Here we look at 8 films that contain nickel. Their work function and density of states near the Fermi level, as listed below, are results of calculations with LDA, performed in SIESTA. The geometry of each crystal was fixed in advance by a relaxation with PBEsol.

```
crystal,crystal structure,film,work function (eV),DOS within 0.2 eV of the Fermi level (states/eV per atom)
CoNiIrSi6(11-20),P3m1,5.8 Å,4.9,0.4
NiPdSi(11-20),P3m1,4.0 Å,4.7,0.8
CoNiSi2(100),Pmn2_1,9.4 Å,4.8,0.4
NiSi2(111),fluorite,15.6 Å,4.7,0.3
MnFeNi2(110),Pmmm,4.0 Å,4.6,1.0
FeNiB(110),Fmmm,5.3 Å,4.6,0.8
Y2Ni2Ge(100),–,"8 Å, Ni at the surface",3.3,0.7
MnNi3(111),Cu3Au type,6.1 Å,5.0,1.5
```

We find no clear connection between work function and density of states near the Fermi level among these crystals. Among these crystals, the work function is largest for MnNi3(111) and smallest for Y2Ni2Ge(100), with values of 5.0 eV and 3.3 eV respectively.